Listed are 21 crystals of three elements with their minimum optical phonon frequency and maximum zone-centre phonon frequency without LO shift, all calculated with PET-OMat-S as implemented in UPET.

| crystal | structure | min. optical phonon at Γ (cm⁻¹) | max. phonon at Γ, no LO shift (cm⁻¹) |
|---|---|---|---|
| CdHF | half-Heusler | 206.27 | 525.0 |
| CoNiRu2 | P4/mmm | 152.27 | 231.3 |
| MnAlCu2 | Heusler | 148.18 | 276.0 |
| Mn2GaRh | P4/mmm | 145.15 | 248.3 |
| SiPbC2 | R3m | 141.87 | 774.3 |
| LuSc2N3 | P-3m1 | 125.35 | 624.6 |
| Fe3Ni2Pt | C2/m | 124.10 | 259.9 |
| TiVW2 | P2/m | 121.35 | 264.1 |
| NbGe2B | P3m1 | 118.16 | 453.9 |
| ZrV4N5 | R-3m | 109.71 | 588.8 |
| Na2NiAs2 | Cmcm | 57.91 | 332.1 |
| HfMoO5 | C2/m | 52.83 | 907.6 |
| ZrHfH2 | Pmm2 | 44.25 | 1329.3 |
| HgCdSe2 | P3m1 | 28.84 | 168.6 |
| Cd3PbSe4 | Amm2 | 21.72 | 164.7 |
| CdPb4S5 | P-6m2 | 16.02 | 262.7 |
| Ta3Mo3C4 | P3m1 | 15.41 | 664.5 |
| Cu5Au4Sn3 | P3m1 | -30.57 | 149.7 |
| V4Ge5Sn | Imm2 | -36.97 | 299.2 |
| ZnSnS2 | Pmmm | -147.43 | 272.2 |
| Ga2NiO4 | I4/mmm | -289.27 | 747.2 |

The minimum optical phonon frequencies span -289.27 cm⁻¹ (Ga2NiO4) to 206.27 cm⁻¹ (CdHF). In this set, minimum optical phonon frequencies and maximum zone-centre phonon frequencies without LO shift vary without any clear connection. The mean minimum optical phonon frequency is -71.66 cm⁻¹ for the 3 crystals that contain tin and 74.45 cm⁻¹ for all others. Where the phonon table shows a negative frequency, the frequency is imaginary. This indicates that the crystal is not stable in the listed structure.